**Calculated minimum direct gap, effective electron mass and volume per atom of crystals that contain magnesium**

Using VASP at the PBEsol+D3(BJ) level, we obtain the minimum direct gap, effective electron mass and volume per atom of 8 crystals that contain magnesium, listed in the table.

| crystal | minimum direct gap (eV) | electron mass (mₑ) | volume per atom (Å³) |
|---|---|---|---|
| Mg3ZnSi2O8 (R-3m) | 3.765 | 0.36 | 9.3 |
| Mg3ZnGe2O8 (R-3m) | 2.251 | 0.29 | 10.1 |
| Mg2AsN3 (Cmc2_1) | 2.864 | 0.28 | 11.8 |
| Mg3ZnSn2O8 (R-3m) | 1.248 | 0.24 | 11.2 |
| MgZnO2 (R3m) | 1.649 | 0.24 | 11.6 |
| Mg5TeSe4 (I-4m2) | 2.085 | 0.19 | 26.6 |
| Mg2ZnCdSeS3 (Cm) | 2.076 | 0.19 | 22.3 |
| MgCdHgTe3 (P3m1) | 0.383 | 0.04 | 32.8 |

The table shows a tendency for the effective electron mass to decrease as the volume per atom increases. A case that does not fit is the comparison of Mg2AsN3 (volume per atom 11.8 Å³, effective electron mass 0.28 mₑ) with Mg3ZnSn2O8 (volume per atom 11.2 Å³, effective electron mass 0.24 mₑ), where the larger volume per atom is accompanied by a larger effective electron mass. Going down the group in the series Mg3ZnSi2O8 9.3 Å³, Mg3ZnGe2O8 10.1 Å³, Mg3ZnSn2O8 11.2 Å³, we see the volume per atom increase step by step. The mean volume per atom is 10.6 Å³ among the 4 crystals that contain oxygen and 23.4 Å³ among the others. MgCdHgTe3 gives the largest volume per atom, 32.8 Å³. At the other end, Mg3ZnSi2O8 gives 9.3 Å³.